What follows is a table of maximum atomic spin moment, density of states near the Fermi level and degree of spin polarisation near the Fermi level for 7 crystals of space group P-4m2 that contain nickel, computed with FLEUR at the PBE level. The crystal structures used here had already been relaxed with PBEsol before these calculations were run.

\begin{tabular}{lrrr}
\hline
crystal & max. spin moment of an atom (μB) & DOS within 0.2 eV of the Fermi level (states/eV per atom) & degree of spin polarisation (\%) \\
\hline
FeNi3PtIr3 & 2.48 & 1.138 & 5.4 \\
Co2Ni3Ru3 & 1.28 & 1.466 & 20.0 \\
MnCo4Ni3 & 3.00 & 0.920 & 29.7 \\
AlFeNi3Pd3 & 3.15 & 0.733 & 42.9 \\
FeCo3Ni3Pt & 2.70 & 0.986 & 62.2 \\
MnCoNi3Pd3 & 3.50 & 0.977 & 66.8 \\
FeCoNi3Pd3 & 3.02 & 1.193 & 74.2 \\
\hline
\end{tabular}

Among the crystals listed, the largest maximum atomic spin moment belongs to MnCoNi3Pd3 (3.50 μB) and the smallest maximum atomic spin moment to Co2Ni3Ru3 (1.28 μB). Across the table, crystals with a higher degree of spin polarisation near the Fermi level tend to have a larger maximum atomic spin moment as well, although the trend is not strict. An example that runs the other way is Co2Ni3Ru3, whose degree of spin polarisation near the Fermi level of 20.0 % is higher than the 5.4 % of FeNi3PtIr3, while its maximum atomic spin moment, 1.28 μB, is smaller than the 2.48 μB found for FeNi3PtIr3. The mean maximum atomic spin moment is 3.22 μB among the 3 crystals that contain palladium and 2.37 μB among the rest.